Crystals of space group P-43m that contain tellurium: elastic constant C11, Poisson's ratio and lattice parameter a

For each of 11 crystals of space group P-43m that contain tellurium, the table gives elastic constant C11, Poisson's ratio and lattice parameter a. These are PET-OMat-S results obtained with UPET.

```
crystal    C11 (GPa)  Poisson's ratio   a (Å)
Mn3ZnTe4        51.6            0.349  6.3262
MgBe3Te4        72.8            0.274  5.8934
Cd4TeSe3        53.0            0.339  6.3134
Mg3Ag2Te4       44.9            0.408  6.5838
Hg4TeSe3        51.3            0.334  6.3706
Zn4TeSe3        73.2            0.284  5.8547
MgMn3Te4        47.5            0.363  6.4117
MgZn3Te4        55.6            0.304  6.2692
MgCd3Te4        44.7            0.341  6.5958
Mg4TeSe3        53.2            0.346  6.1254
Na3CaYTe4       34.5            0.391  7.0476
```

The table shows a tendency toward a lower elastic constant C11 in crystals with a larger lattice parameter a. MgZn3Te4 and Mg4TeSe3 depart from this. The lattice parameter a of MgZn3Te4 is larger (6.2692 Å against 6.1254 Å), but its elastic constant C11 is higher (55.6 GPa against 53.2 GPa). Mean elastic constant C11: 60.1 GPa for the 3 crystals that contain zinc, 50.2 GPa for the rest.